## Computed formation energy, volume per atom and density for crystals that contain silver

The following table holds formation energy, volume per atom and density of 9 crystals that contain silver, as computed with HSE06 in the unnamed code. We take the mean atomic mass from the formula, not from the calculations.

| crystal | structure | formation energy (eV/atom) | volume per atom (Å³) | mean atomic mass (u) | density (g/cm³) |
|---|---|---|---|---|---|
| MgInAgSe3 | Cm | -0.823 | 27.669 | 80.65 | 4.840 |
| Ag3PSe4 | Pmn2_1 | -0.204 | 25.313 | 83.81 | 5.498 |
| In7Ag | P-6m2 | 0.035 | 25.593 | 113.95 | 7.393 |
| InAg4Sn2Sb | I4/mmm | 0.220 | 23.950 | 113.19 | 7.848 |
| Ag2SnSeS2 | Cmc2_1 | -0.327 | 25.923 | 79.59 | 5.098 |
| Ga2CuAgTe3Se | P1 | -0.447 | 27.763 | 96.58 | 5.777 |
| Zr4Ti4CuAg3 | I4mm | -0.040 | 18.754 | 78.63 | 6.962 |
| BaAgP | P6_3/mmc | -0.846 | 26.180 | 92.06 | 5.839 |
| InAg7 | Fm-3m | -0.044 | 18.157 | 108.74 | 9.945 |

Among these crystals, InAg7 shows the highest density (9.945 g/cm³), while MgInAgSe3 shows the lowest (4.840 g/cm³). The table shows the volume per atom mostly running against the density: higher density, smaller volume per atom. Compare Ga2CuAgTe3Se with Ag2SnSeS2: the density of Ga2CuAgTe3Se is higher (5.777 g/cm³ against 5.098 g/cm³), and still its volume per atom is larger, at 27.763 Å³ against 25.923 Å³. The heavier atoms explain why Ga2CuAgTe3Se is denser than Ag2SnSeS2 despite its larger volume per atom. The mean atomic mass is 96.58 u for Ga2CuAgTe3Se and 79.59 u for Ag2SnSeS2, and density equals mean atomic mass over volume per atom. One more counterexample comes from BaAgP and Ag3PSe4. For density, we get 5.839 g/cm³ for BaAgP and 5.498 g/cm³ for Ag3PSe4. For volume per atom, we get 26.180 Å³ for BaAgP and 25.313 Å³ for Ag3PSe4. So BaAgP has the higher density but the larger volume per atom. BaAgP is the denser of the two although it has the larger volume per atom. Its atoms are heavier on average, 92.06 u against 83.81 u for Ag3PSe4, and since density is the mean atomic mass over the volume per atom, that accounts for it. Mean density: 5.303 g/cm³ for the 4 crystals that contain selenium, 7.597 g/cm³ for all others.